Mean nearest-neighbour distance, formation energy and density for crystals of space group Pm

For 9 crystals of space group Pm we ran MACE-MPA-0 calculations in MACE. The table shows the resulting mean nearest-neighbour distance, formation energy and density. We list the mean atomic mass for reference. It is obtained from the formula alone.

| crystal | mean nearest-neighbour distance (Å) | mean atomic mass (u) | formation energy (eV/atom) | density (g/cm³) |
|---|---|---|---|---|
| Ni6PdIrSi8 | 2.31 | 54.7 | -0.5253 | 7.12 |
| CoPtRu2Si4 | 2.37 | 71.1 | -0.6261 | 8.61 |
| Co2Cu3Ag | 2.53 | 69.4 | 0.2131 | 9.08 |
| Zr2N2O | 2.22 | 45.3 | -2.0504 | 6.49 |
| Sc3Al3Ga2N8 | 1.95 | 29.2 | -1.2548 | 3.96 |
| Mg3Zn4CdTe8 | 2.73 | 91.7 | -0.6324 | 4.68 |
| CuSnO2 | 2.05 | 53.6 | -0.9947 | 6.50 |
| Fe3Ni5 | 2.50 | 57.6 | -0.0096 | 8.43 |
| CoNi3Si3Ge | 2.29 | 49.0 | -0.4670 | 6.60 |

The highest formation energy in the table belongs to Co2Cu3Ag (0.2131 eV/atom). The lowest formation energy belongs to Zr2N2O (-2.0504 eV/atom). On the whole, a higher formation energy goes with a higher density in this table. Expect some exceptions. Compare CoNi3Si3Ge with CoPtRu2Si4: CoNi3Si3Ge has a higher formation energy (-0.4670 eV/atom versus -0.6261 eV/atom), and still its density of 6.60 g/cm³ is lower than the 8.61 g/cm³ of CoPtRu2Si4. CoPtRu2Si4 and Mg3Zn4CdTe8 almost match in formation energy, at -0.6261 eV/atom and -0.6324 eV/atom, but differ clearly in density, at 8.61 g/cm³ and 4.68 g/cm³.